**Calculated gap between filled and empty levels and maximum atomic spin moment of cobalt-doped crystals**

The values in this table are calculated gap between filled and empty levels and maximum atomic spin moment for 7 cobalt-doped crystals, obtained with r2SCAN as implemented in GPAW 26.7.0.

```
crystal     crystal structure                      defect  gap between filled and empty levels (eV)  max. spin moment of an atom (μB)
MgCO3                    R-3c  Co-doped, cell of 40 atoms                                      1.87                              2.64
Be2GaCuSe4              I-42m  Co-doped, cell of 32 atoms                                      0.57                              1.78
InCuO2                   R-3m  Co-doped, cell of 28 atoms                                      0.04                              1.96
Si7Sn                   I-42m  Co-doped, cell of 32 atoms                                      0.00                              1.02
SrTiO3                 I4/mcm  Co-doped, cell of 40 atoms                                      0.00                              3.26
GaF3                     R-3c  Co-doped, cell of 32 atoms                                      0.00                              3.24
Si7Ge                   P-4m2  Co-doped, cell of 32 atoms                                      0.00                              0.94
```

Of all entries, Co-doped SrTiO3 has the largest maximum atomic spin moment (3.26 μB) and Co-doped Si7Ge the smallest (0.94 μB). Sorting the crystals by gap between filled and empty levels reveals no clear pattern in the maximum atomic spin moment. The mean maximum atomic spin moment is 2.62 μB for the 3 crystals that contain oxygen and 1.75 μB for the others.